For 10 crystals of space group Pm-3m that contain phosphorus, the table reports the Poisson's ratio, lattice parameter a, longitudinal speed of sound and Debye temperature. These are calculated values: Quantum ESPRESSO 7.5 was used with PBEsol throughout.

```
crystal,Poisson's ratio,a (Å),longitudinal speed of sound (km/s),elastic Debye temperature (K)
Sr3PCl3,0.2384,5.95,4.7,290.4
Sc4SbP3,0.2447,5.41,6.4,455.1
Sc4AsP3,0.2385,5.29,6.9,506.2
Sc4Sb3P,0.2660,5.68,5.1,335.8
Zr4PN3,0.2471,4.75,7.6,612.5
La4P3Se,0.2578,5.98,5.0,317.5
Sr3BiP,0.2149,5.69,3.8,224.4
La4PSe3,0.2793,6.01,4.6,282.2
La3AlP,0.2680,5.51,4.4,253.2
Zr4P3N,0.2763,5.09,6.8,493.1
```

The Debye temperature ranges from 224.4 K for Sr3BiP to 612.5 K for Zr4PN3. Every crystal holds the same place whether the table is sorted by longitudinal speed of sound or by Debye temperature. The 3 crystals that contain lanthanum have a mean Debye temperature of 284.3 K, and the others one of 416.8 K.